For 11 crystals of three elements, we compute the mean nearest-neighbour distance, density of states near the Fermi level and Drude plasma energy with PBEsol, using GPAW, and collect the results in the table below. The formula of each crystal fixes its mean atomic mass, so this column is not a result of the calculations.

```
crystal          structure  mean nearest-neighbour distance (Å)  mean atomic mass (u)  DOS within 0.2 eV of the Fermi level (states/eV per atom)  Drude plasma energy (eV)
Li2InCu            Heusler                                2.690                  48.1                                                        0.3                       7.9
TiNbSi2            Heusler                                2.689                  49.2                                                        1.0                       5.4
ZrTiGe2               P2/m                                2.652                  71.1                                                        0.5                       3.9
LaRh2Si2            I4/mmm                                2.562                  80.2                                                        0.5                       4.0
LaCu2Si2            I4/mmm                                2.557                  64.4                                                        0.3                       4.9
LaRu2Si2            I4/mmm                                2.549                  79.4                                                        0.4                       4.3
ZnNiCu2             P4/mmm                                2.506                  62.8                                                        0.3                       5.9
WSiGe2               P-4m2                                2.423                  89.3                                                        1.0                       3.8
Ta2GaC                 R3m                                2.325                 110.9                                                        0.3                       5.0
BaScO3    cubic perovskite                                2.248                  46.1                                                        1.1                       2.8
VWC                  I-4m2                                2.007                  82.3                                                        0.7                       3.8
```

As a rule, the table shows a lower density of states near the Fermi level for crystals whose Drude plasma energy is higher. TiNbSi2 does not follow this trend. Its Drude plasma energy is higher than that of ZrTiGe2 (5.4 eV against 3.9 eV), but its density of states near the Fermi level is higher (1.0 states/eV per atom against 0.5 states/eV per atom). Taking the 3 crystals that contain copper as one group, we obtain a mean Drude plasma energy of 6.2 eV. The other crystals give 4.1 eV. The Drude plasma energy ranges from 2.8 eV for BaScO3 up to 7.9 eV for Li2InCu.